Crystals of four elements: calculated band gaps

For 13 crystals of four elements, the band gaps were determined by calculation. The method was PBE and the code was VASP 6.6.1. Prior to these calculations, all structures were relaxed using PBEsol. The column for mean atomic mass is taken from the formula and is not a result of the calculations.

```
crystal       structure  band gap (eV)  mean atomic mass (u)
NiAg2Au4Pt       P4/mmm            0.0                157.17
SnPb2TeSe2         Imm2            0.0                136.44
CoPtSiGe         Pmc2_1            0.0                 88.68
MgCdTeS            P3m1            0.7                 74.09
Cs2Cu2Br3Cl3         Cm            0.0                 73.90
BaSrRu2O6          Imm2            0.0                 52.31
Al2GaIn2P5          R3m            1.1                 50.82
LaTiNO2            Imma            0.9                 46.56
Ti3VSi3Ge            Pm            0.0                 43.93
Sr2TiSnO6          I4/m            3.1                 43.78
MgGaInO4            R3m            2.2                 38.98
ZrHfSi2O8         I-4m2            4.8                 37.82
ScAl4InN6            Cm            2.9                 29.31
```

The mean band gap is 2.2 eV for the 5 crystals that contain oxygen and 0.6 eV for all others. The band gap and the mean atomic mass broadly move in opposite directions: where the former is larger, the latter is usually lower. Comparing MgCdTeS with Ti3VSi3Ge illustrates a departure from the trend. With a band gap of 0.7 eV against 0.0 eV, MgCdTeS might be expected to follow the pattern, yet its mean atomic mass of 74.09 u is higher than the 43.93 u found for Ti3VSi3Ge.